**The density and mean nearest-neighbour distance of crystals that contain hafnium**

The density and mean nearest-neighbour distance of 9 crystals that contain hafnium are given in the table below. None of these values is measured: each was calculated with r2SCAN+rVV10 in VASP 6.6.1.

\begin{tabular}{lrr}
\hline
crystal & density (g/cm³) & mean nearest-neighbour distance (Å) \\
\hline
ZrHfS4 (P2/m) & 4.887 & 2.54 \\
HfTi2GeO8 (Pmm2) & 6.099 & 1.89 \\
HfSnO3 (R-3) & 6.801 & 2.09 \\
Hf2TeSeS2 (P3m1) & 6.876 & 2.62 \\
ZrHfTiGeO8 (P222) & 6.990 & 1.88 \\
ZrHfSe4 (R-3m) & 7.390 & 2.66 \\
Hf3Ge3N8 (R3) & 7.792 & 1.89 \\
HfO2 (rutile) & 9.447 & 2.07 \\
HfZn3 (Cu3Au type) & 9.866 & 2.81 \\
\hline
\end{tabular}

For these crystals, the density and the mean nearest-neighbour distance seem to vary independently of each other.